# The mean nearest-neighbour distance and surface energy of films with (001) faces from calculation

For 13 films with (001) faces, the table gives the mean nearest-neighbour distance and surface energy as calculated with SevenNet-0 in SevenNet 0.13.0.

```
crystal          crystal structure    film  mean nearest-neighbour distance (Å)  surface energy (J/m²)
BaSe(001)                rock salt  16.7 Å                                3.295                   0.24
Ni3Sn2Sb2(001)                C2/m  15.6 Å                                2.576                   0.48
YO(001)                  rock salt   9.6 Å                                2.324                   0.63
In2O3(001)                    C2/m  13.2 Å                                2.152                   0.69
WMo2Si6(001)                  C222  13.2 Å                                2.527                   0.94
NiPd2IrGe2(001)              P-4m2  19.3 Å                                2.493                   0.95
GeO2(001)                     Pbcn   9.7 Å                                1.808                   1.00
PdSi(001)                   P4/nmm  15.1 Å                                2.448                   1.14
Al2O3(001)                    C2/m  21.9 Å                                1.789                   1.32
Pd(001)                      Fd-3m   6.6 Å                                2.607                   1.54
RhRu2(001)                    C2/m  12.3 Å                                2.614                   2.28
Fe2MoB4(001)                  Immm  12.5 Å                                1.946                   2.29
Ta(001)                        bcc   8.3 Å                                2.828                   2.67
```

The mean nearest-neighbour distance and the surface energy show no clear relation in this table. The mean nearest-neighbour distance ranges from 1.789 Å for Al2O3(001) to 3.295 Å for BaSe(001).